Computed density and volume per atom of crystals of four elements

Each row is one of 16 crystals of four elements, and the columns give the density and volume per atom. The numbers are calculated, using LDA+U as implemented in VASP.

| crystal | density (g/cm³) | volume per atom (Å³) |
|---|---|---|
| TaPbSbO6 (F-43m) | 8.349 | 13.39 |
| LaAlAu2O4 (C2/m) | 9.043 | 14.32 |
| CaTaSbO6 (F-43m) | 6.180 | 13.10 |
| TaZnSbO6 (F-43m) | 6.636 | 12.90 |
| ZnAu2SnS4 (I-42m) | 6.850 | 21.40 |
| BaSrMn2O6 (P-6m2) | 5.673 | 12.61 |
| BaHf2PbO6 (P4/mmm) | 9.603 | 13.79 |
| Sr2HfTiO6 (P4/mmm) | 6.563 | 12.59 |
| TaCdSbO6 (F-43m) | 7.221 | 13.06 |
| ScNbPb2O6 (Amm2) | 8.038 | 13.39 |
| BaTi2PbO6 (P4/mmm) | 7.241 | 12.30 |
| ZnAu2GeS4 (I-42m) | 6.821 | 20.09 |
| NaVAgF6 (F-43m) | 3.513 | 15.54 |
| LaTiSnO6 (I-4) | 5.564 | 13.31 |
| CaMgZn4As4 (P2/m) | 5.605 | 18.53 |
| YbZrWO6 (P4mm) | 7.609 | 13.19 |

Sorting by volume per atom tells you little about the density. The two don't follow each other in any obvious way in this set. We can write the density as the mean atomic mass over the volume per atom. In units of u and Å³, the factor 1.6605 turns this into g/cm³. Group the crystals into those that contain oxygen, 12 of them, and the others. The mean volume per atom is 13.16 Å³ for the first group and 18.89 Å³ for the second. ScNbPb2O6 (13.39 Å³) and LaTiSnO6 (13.31 Å³) are close in volume per atom. In density they are clearly apart, at 8.038 g/cm³ and 5.564 g/cm³. If you scan the volume per atom column, the top value belongs to ZnAu2SnS4 with 21.40 Å³ and the bottom value to BaTi2PbO6 with 12.30 Å³.